**Formation energy, mean nearest-neighbour distance and density of states near the Fermi level of crystals of space group Cmcm**

The table lists the formation energy, mean nearest-neighbour distance and density of states near the Fermi level of 16 crystals of space group Cmcm, as calculated with PBEsol in the unnamed code.

| crystal | formation energy (eV/atom) | mean nearest-neighbour distance (Å) | DOS within 0.2 eV of the Fermi level (states/eV per atom) |
|---|---|---|---|
| Ti2W | 0.114 | 2.5714 | 1.32 |
| Ti3Ru | -0.365 | 2.6302 | 1.01 |
| Rh2W | -0.239 | 2.6667 | 0.82 |
| CsCuBrCl2 | -1.122 | 2.6654 | 0.75 |
| ThPt | -1.155 | 2.9752 | 0.69 |
| CrB | -0.578 | 1.9528 | 0.67 |
| LaTiGe2 | -0.736 | 2.7104 | 0.67 |
| ZrGa2 | -0.498 | 2.7304 | 0.60 |
| SrPdS2O | -1.073 | 2.2342 | 0.48 |
| TiGe | -0.678 | 2.5437 | 0.47 |
| LaMnSi2 | -0.648 | 2.5377 | 0.44 |
| NbSi2 | -0.500 | 2.5117 | 0.42 |
| ZrSn2 | -0.503 | 2.9573 | 0.35 |
| SrMnTeO | -1.286 | 2.2887 | 0.33 |
| TiSi2 | -0.673 | 2.4860 | 0.26 |
| ZrGe2 | -0.703 | 2.6712 | 0.26 |

The mean nearest-neighbour distance of ThPt, 2.9752 Å, is the largest value in the table. At the other end, 1.9528 Å is obtained for CrB. Between mean nearest-neighbour distance and density of states near the Fermi level, no clear connection can be made out for these crystals. CsCuBrCl2 and ZrGe2 are almost alike in mean nearest-neighbour distance (2.6654 Å, 2.6712 Å) but clearly apart in density of states near the Fermi level (0.75 states/eV per atom, 0.26 states/eV per atom). These results do not indicate which of the crystals can be made. Some of them have so far existed only on paper.